Here 10 crystals with the Heusler structure are compared by their lattice parameter a and density, each value calculated with mBEEF as implemented in VASP.

| crystal | a (Å) | density (g/cm³) |
|---|---|---|
| TaW2Mo | 6.3202 | 17.0 |
| TaNbW2 | 6.3817 | 16.4 |
| TiTaW2 | 6.3302 | 15.6 |
| MnCo2Ge | 5.6527 | 9.0 |
| CrCo2Ge | 5.6637 | 8.9 |
| TiCo2Ge | 5.7869 | 8.2 |
| LiCo2Ge | 5.5033 | 7.9 |
| NaLi2Sb | 6.7032 | 3.5 |
| NaLi2As | 6.3430 | 2.9 |
| NaLi2P | 6.1558 | 1.9 |

No clear connection between lattice parameter a and density can be read from these values. Both TiTaW2 and NaLi2As have close values of lattice parameter a (6.3302 Å and 6.3430 Å), yet TiTaW2 has a density of 15.6 g/cm³ and NaLi2As one of 2.9 g/cm³. Among the crystals, 4 contain germanium. Their mean lattice parameter a is 5.6517 Å, while that of the others is 6.3723 Å.